The table below lists the density of states near the Fermi level, change in volume per atom and distance to the site's neighbours of 11 point defects in crystals that contain tantalum, all calculated with r2SCAN in the unnamed plane-wave code.

| crystal | crystal structure | defect | DOS within 0.4 eV of the Fermi level (states/eV per atom) | change in volume (%) | mean distance to neighbours (Å) |
|---|---|---|---|---|---|
| Ta2NbN3 | P-62c | Hf-doped, cell of 36 atoms | 0.091 | 0.6 | 2.210 |
| Ta3Ru5B2 | P4/mbm | Hf-doped, cell of 40 atoms | 0.181 | 0.4 | 2.653 |
| Hf3TaC4 | P4/mmm | Mo-doped, cell of 32 atoms | 0.219 | -0.4 | 2.287 |
| Ta2NbCN2 | Pm | Hf-doped, cell of 36 atoms | 0.241 | 0.7 | 2.227 |
| Ta3Nb5N8 | Pm | 20% Pb | 0.247 | 5.8 | 2.451 |
| Zr2Ta5C7 | R-3m | P-doped, cell of 42 atoms | 0.277 | 2.3 | 2.467 |
| Ta6NbC7 | Immm | 16.7% Hf | 0.293 | 1.5 | 2.268 |
| TaC | rock salt | 6.25% Al | 0.311 | -0.8 | 2.177 |
| TiTaSi4 | Amm2 | 12.5% Ge | 0.390 | 1.7 | 2.613 |
| Ta2Si | I4/mcm | Cu-doped, cell of 24 atoms | 0.536 | -0.1 | 2.600 |
| TaCo3 | Cu3Au type | 25% W | 0.775 | -0.9 | 2.517 |

In this table there is no clear relation between the density of states near the Fermi level and the change in volume per atom. For the change in volume per atom, the extremes are Ta3Nb5N8 with 20% Pb (5.8 %) and TaCo3 with 25% W (-0.9 %), the former being the largest and the latter the smallest. Of the crystals in the table, 3 contain nitrogen. Their change in volume per atom averages 2.4 %, against 0.5 % for the others.